This page collects calculated values of longitudinal speed of sound, maximum zone-centre phonon frequency without LO shift and formation energy for 11 crystals that contain palladium. All calculations were carried out in MACE 0.3.16 with MACE-MPA-0.

\begin{tabular}{lrrrr}
\hline
crystal & structure & longitudinal speed of sound (km/s) & max. phonon at Γ, no LO shift (cm⁻¹) & formation energy (eV/atom) \\
\hline
MnCoPd & P3m1 & 4.6 & 220.3 & 0.10 \\
Co3Pd & R-3m & 5.7 & 235.1 & 0.09 \\
CoNi2Pd & Cmmm & 5.7 & 270.7 & 0.07 \\
Ni5Pd & C2/m & 5.8 & 267.3 & 0.04 \\
FePd3B4 & Cm & 5.5 & 755.8 & -0.03 \\
Cu3Pd & Cu3Au type & 4.8 & 226.2 & -0.11 \\
ScTaPd2Sn2 & R3m & 4.4 & 196.6 & -0.51 \\
Y3Zn2Pd & P4/mmm & 4.1 & 131.8 & -0.55 \\
Pd2Pt2Si3Ge & Pm & 4.7 & 339.6 & -0.58 \\
Sr2MgPd2 & C2/c & 3.6 & 230.0 & -0.60 \\
PrPd2Sb2 & I4/mmm & 3.6 & 191.8 & -0.80 \\
\hline
\end{tabular}

The maximum zone-centre phonon frequency without LO shift is highest for FePd3B4 and lowest for Y3Zn2Pd, with values of 755.8 cm⁻¹ and 131.8 cm⁻¹ respectively. There is a general tendency for the longitudinal speed of sound to increase along with the maximum zone-centre phonon frequency without LO shift, with some departures from it. FePd3B4 and Ni5Pd run counter to this tendency. FePd3B4 has the higher maximum zone-centre phonon frequency without LO shift of the two, 755.8 cm⁻¹ against 267.3 cm⁻¹, but a lower longitudinal speed of sound, 5.5 km/s against 5.8 km/s. A further exception is Pd2Pt2Si3Ge compared with Co3Pd: the maximum zone-centre phonon frequency without LO shift of Pd2Pt2Si3Ge is higher (339.6 cm⁻¹ against 235.1 cm⁻¹), yet its longitudinal speed of sound is lower (4.7 km/s against 5.7 km/s). Cu3Pd and Sr2MgPd2 have nearly the same maximum zone-centre phonon frequency without LO shift (226.2 cm⁻¹ and 230.0 cm⁻¹) but clearly different longitudinal speeds of sound (4.8 km/s and 3.6 km/s).